Table entries give the net spin moment per atom, density of states near the Fermi level and degree of spin polarisation near the Fermi level for 10 crystals of space group Fmm2. These values come from r2SCAN calculations carried out in VASP 6.6.1. The geometries used here come from an earlier relaxation with PBEsol.

```
crystal      net moment per atom (μB)  DOS within 0.2 eV of the Fermi level (states/eV per atom)  degree of spin polarisation (%)
Tl2OsBr3Cl3                      0.22                                                        0.4                            99.97
Na2OsBr3Cl3                      0.22                                                        0.4                            99.99
Rb2OsBr3Cl3                      0.22                                                        0.3                            99.93
K2OsBr3Cl3                       0.22                                                        0.3                            99.93
Cs2OsBr3Cl3                      0.22                                                        0.3                            99.90
CoNi2PtB2                        0.23                                                        0.6                            10.56
TiVMn2B2                         0.48                                                        0.6                             0.19
Co3PdB2                          0.71                                                        0.7                            64.89
MnCoNi2B2                        0.76                                                        0.6                            27.09
MnFeCo2Ni                        1.95                                                        0.9                            37.32
```

In general, the net spin moment per atom rises with the density of states near the Fermi level, though not in every case. The tendency does not hold for Co3PdB2 and MnCoNi2B2. Of the two, Co3PdB2 has the higher density of states near the Fermi level, at 0.7 states/eV per atom compared with 0.6 states/eV per atom. Its net spin moment per atom, however, is smaller: 0.71 μB compared with 0.76 μB. Averaged over the 3 crystals that contain manganese, the net spin moment per atom is 1.06 μB. The remaining crystals average 0.29 μB.